Crystals of space group P6_3mc: calculated volume per atom, band gap and formation energy

For each of 9 crystals of space group P6_3mc, the volume per atom, band gap and formation energy were calculated using r2SCAN+D3(BJ) as implemented in the unnamed code, and the results are collected in the following table.

```
crystal     volume per atom (Å³)  band gap (eV)  formation energy (eV/atom)
Hg3AsSe3SI                28.319          1.623                     −0.2940
NbBiC2                    19.089          0.558                      0.6761
SiGeO4                    18.639          5.158                     −2.3028
WSe2                      20.702          1.185                     −0.6127
NbSi2Bi                   26.347          0.000                      0.6966
BiTeF                     27.001          1.323                     −1.2058
MoN                        9.942          0.000                     −0.5682
TaBiC2                    19.089          0.987                      0.6078
VBiC2                     17.090          0.244                      0.8312
```

The values VBiC2 0.244 eV, NbBiC2 0.558 eV, TaBiC2 0.987 eV show a monotonic increase in the band gap as the varying element descends its group. There is a general tendency for the band gap to decrease as the formation energy increases.

The trend does not hold for NbBiC2 and MoN. The formation energy is higher for NbBiC2 (0.6761 eV/atom) than for MoN (−0.5682 eV/atom), but the band gap of NbBiC2, 0.558 eV, is larger than the 0.000 eV of MoN. The mean band gap is 0.622 eV for the 5 crystals that contain bismuth and 1.992 eV for those that do not.